# Table of density of states near the Fermi level, volume per atom and formation energy for crystals that contain carbon

Calculations with LDA in the unnamed plane-wave code give the density of states near the Fermi level, volume per atom and formation energy of the 10 crystals that contain carbon shown in the table. The mean atomic mass column is derived from the formula of each crystal, not calculated.

| crystal | structure | DOS within 0.2 eV of the Fermi level (states/eV per atom) | mean atomic mass (u) | volume per atom (Å³) | formation energy (eV/atom) |
|---|---|---|---|---|---|
| NbSiC2 | P6_3mc | 0.4 | 36 | 11.92 | 0.141 |
| Ti6BC3 | Amm2 | 0.7 | 33 | 10.29 | -0.627 |
| Ge3Sn4C | P-43m | 0.1 | 88 | 24.26 | 0.367 |
| YTaC2 | R-3m | 0.2 | 73 | 12.59 | -0.575 |
| Mo6BC3 | Amm2 | 0.6 | 62 | 10.73 | 0.057 |
| Tl4C3 | R-3m | 0.2 | 122 | 18.33 | 1.592 |
| Ti4VCrC4 | C2/m | 0.6 | 34 | 10.62 | -0.603 |
| Ta3Nb3C4 | P3m1 | 0.6 | 87 | 12.82 | -0.401 |
| Ti3NbC4 | P-43m | 0.4 | 36 | 12.79 | -0.109 |
| Sn2CS2 | I4/mmm | 0.3 | 63 | 17.25 | 0.423 |

The formation energy and the volume per atom tend to rise together: where the formation energy is higher, the volume per atom is usually larger too. An exception: NbSiC2 has a higher formation energy than Ta3Nb3C4 (0.141 eV/atom and -0.401 eV/atom), but the volume per atom of NbSiC2, 11.92 Å³, is smaller than that of Ta3Nb3C4, 12.82 Å³.

Reading down the formation energy column, the highest value is that of Tl4C3, 1.592 eV/atom, and the lowest value is that of Ti6BC3, -0.627 eV/atom. For the 3 entries that contain titanium, the formation energy averages -0.446 eV/atom. For all other entries it averages 0.229 eV/atom.